Density, formation energy, mean nearest-neighbour distance and effective electron mass of crystals of space group Imm2 that contain nitrogen from calculation

For 10 crystals of space group Imm2 that contain nitrogen, the table reports density, formation energy, mean nearest-neighbour distance and effective electron mass. All entries come from PBE calculations run in VASP.

| crystal | density (g/cm³) | formation energy (eV/atom) | mean nearest-neighbour distance (Å) | electron mass (mₑ) |
|---|---|---|---|---|
| NaNO2 | 2.048 | -0.90 | 1.584 | 3.1 |
| AlB3P2N2 | 2.155 | -0.27 | 1.710 | 0.7 |
| AlB2N3 | 3.407 | -1.05 | 1.622 | 0.4 |
| Ge2N2O | 4.414 | -0.51 | 1.807 | 0.3 |
| Zr3Si3N8 | 4.674 | -1.00 | 1.810 | 0.5 |
| YSc4AlInN7 | 5.077 | -1.35 | 2.224 | 0.3 |
| Sc4In2BN7 | 5.299 | -0.67 | 2.095 | 1.4 |
| YSc2In2N5 | 6.212 | -0.93 | 2.295 | 0.3 |
| YScAlIn2N5 | 6.240 | -0.73 | 2.231 | 0.2 |
| ScGaInN3 | 6.515 | -0.46 | 2.185 | 0.1 |

At 3.1 mₑ, the effective electron mass of NaNO2 is the largest listed. ScGaInN3 sits at the other end with 0.1 mₑ. Sorting by effective electron mass shows a tendency: the larger the effective electron mass, the lower the density, with some departures. Sc4In2BN7 and AlB2N3 run against this tendency: Sc4In2BN7 has the larger effective electron mass of the two (1.4 mₑ against 0.4 mₑ), yet its density is higher (5.299 g/cm³ against 3.407 g/cm³).